### The density of states near the Fermi level and surface energy of films that contain copper

What follows is a table of 13 films that contain copper with their density of states near the Fermi level and surface energy, each value calculated with PBEsol in Quantum ESPRESSO.

| crystal | crystal structure | film | DOS within 0.2 eV of the Fermi level (states/eV per atom) | surface energy (J/m²) |
|---|---|---|---|---|
| TiCu(11-20) | WC type | 5.3 Å | 1.30 | 1.79 |
| Hf4CuAg(100) | C2/m | 17.0 Å | 1.16 | 2.84 |
| NbCu(11-20) | NiAs type | 8.0 Å | 0.75 | 1.09 |
| Cu2Pt(100) | I4/mmm | 4.1 Å | 0.75 | 2.16 |
| SrCu2N2(110) | P2/m | 7.5 Å | 0.66 | 0.34 |
| Cu2IN(100) | C2 | 7.0 Å | 0.49 | 0.41 |
| CuSnO2(100) | P4/nmm | 7.7 Å | 0.38 | 0.51 |
| HfCuGe(001) | I4/mmm | 6.7 Å | 0.36 | 1.91 |
| Cu5Pt(100) | C2/m | 15.7 Å | 0.36 | 1.86 |
| TiCuO2(11-20) | R-3m | 7.3 Å | 0.36 | 1.12 |
| Cu3Pt(010) | C2/m | 8.1 Å | 0.34 | 2.03 |
| Al2Cu(100) | C2/m | 11.9 Å | 0.32 | 1.24 |
| CuAg(11-20) | P3m1 | 4.1 Å | 0.28 | 1.35 |

The density of states near the Fermi level and the surface energy do not seem to be connected in any obvious way here. No crystal in the table has a surface energy above that of Hf4CuAg(100), which is 2.84 J/m², or below that of SrCu2N2(110), which is 0.34 J/m².